# Computed mean nearest-neighbour distance and energy above the bulk of single layers

We computed mean nearest-neighbour distance and energy above the bulk with PBE+D3(BJ) in GPAW for 10 single layers, and the table gives the results.

\begin{tabular}{lrr}
\hline
crystal & mean nearest-neighbour distance (Å) & energy above the bulk (J/m²) \\
\hline
SnPb3O4 & 2.20 & 0.44 \\
HfTiS6 & 2.30 & 0.43 \\
Fe2AsCl & 2.44 & 0.39 \\
NbSnSeS3 & 2.49 & 0.40 \\
Sn4Se3S5 & 2.61 & 0.33 \\
Hf2As2IBr & 2.71 & 0.33 \\
As2Te3 & 2.73 & 0.57 \\
WTe2 & 2.74 & 0.57 \\
GaCuI4 & 2.81 & 0.27 \\
SrHfTe6 & 3.06 & 0.53 \\
\hline
\end{tabular}

In this table, the energy above the bulk and the mean nearest-neighbour distance show no clear relation to each other. If we split the table, the 3 crystals that contain tellurium average 0.56 J/m² in energy above the bulk, the remaining ones 0.37 J/m².